The table below gives the volume per atom and bulk modulus of 6 crystals of four elements. I calculated all values with WC in SIESTA.

| crystal | volume per atom (Å³) | bulk modulus (GPa) |
|---|---|---|
| SrCa2PbO (P4/mmm) | 23.84 | 54.9 |
| Ti2SnPbO6 (I4mm) | 12.72 | 85.3 |
| Mg3Pb2As2O2 (I4/mmm) | 18.64 | 66.6 |
| BaCa2PbSe (P4/mmm) | 36.58 | 33.3 |
| Na2ZnHgH6 (Fm-3m) | 10.92 | 52.7 |
| Mg2ZnCdSe4 (P-42m) | 26.30 | 50.3 |

As a tendency, the bulk modulus and the volume per atom run in opposite directions: the crystals whose bulk modulus is higher mostly have a volume per atom that is smaller. Compared with Na2ZnHgH6, Mg3Pb2As2O2 has a higher bulk modulus, 66.6 GPa against 52.7 GPa. Its volume per atom, however, is larger: 18.64 Å³ for Mg3Pb2As2O2 and 10.92 Å³ for Na2ZnHgH6. Among these crystals, the volume per atom reaches its maximum of 36.58 Å³ for BaCa2PbSe and its minimum of 10.92 Å³ for Na2ZnHgH6.